# Table of volume per atom, formation energy and density across crystals that contain lead

For 17 crystals that contain lead we calculated the volume per atom, formation energy and density with PBEsol, using Quantum ESPRESSO. The results are collected in the table below. The mean atomic mass follows from the formula, so it does not depend on the method used.

```
crystal	volume per atom (Å³)	formation energy (eV/atom)	mean atomic mass (u)	density (g/cm³)
PdPb2 (I4/mcm)	22.87	-0.220	173.61	12.6
SnPbTeSe (R3m)	29.68	-0.406	133.12	7.4
MnPb (P2_13)	19.54	0.526	131.07	11.1
Sn4PbTe4Se (I4/mmm)	30.38	-0.335	127.14	6.9
GePb3Se4 (Pm-3m)	26.74	-0.408	126.26	7.8
Pb4SeS3 (Imma)	26.33	-0.553	125.49	7.9
Au4SiPbP4 (Amm2)	19.81	-0.031	114.71	9.6
SrPb3S4 (Pm-3m)	25.83	-0.989	104.68	6.7
Mg2PbTe2Se (Cm)	33.35	-0.672	98.33	4.9
Sr6SnPbO2 (Fm-3m)	26.58	-1.562	88.36	5.5
Hf2SnPb3O9 (P4mm)	14.00	-2.244	82.75	9.8
AlGePbH (P3m1)	18.31	0.137	76.95	7.0
BaWMoPbO8 (I-4)	15.61	-2.266	62.69	6.7
SrRu2PbO6 (Imm2)	12.01	-1.463	59.30	8.2
Sr2ZrPbO6 (Pmm2)	14.68	-2.530	56.97	6.4
Ti3SnPb2O9 (P4/mmm)	11.99	-2.357	54.71	7.6
Mg2CdPbF8 (I4/mmm)	12.53	-2.758	43.35	5.7
```

The table shows a positive tendency between volume per atom and mean atomic mass. A larger volume per atom mostly comes with a higher mean atomic mass. When Mg2PbTe2Se and PdPb2 are compared, the tendency is reversed: Mg2PbTe2Se has the larger volume per atom, 33.35 Å³ against 22.87 Å³, yet its mean atomic mass is lower, 98.33 u against 173.61 u.

Averaged over the 3 crystals that contain tellurium, the volume per atom is 31.14 Å³, compared with 19.06 Å³ for the remaining crystals. Of the crystals listed, Mg2PbTe2Se has the largest volume per atom (33.35 Å³) and Ti3SnPb2O9 has the smallest volume per atom (11.99 Å³).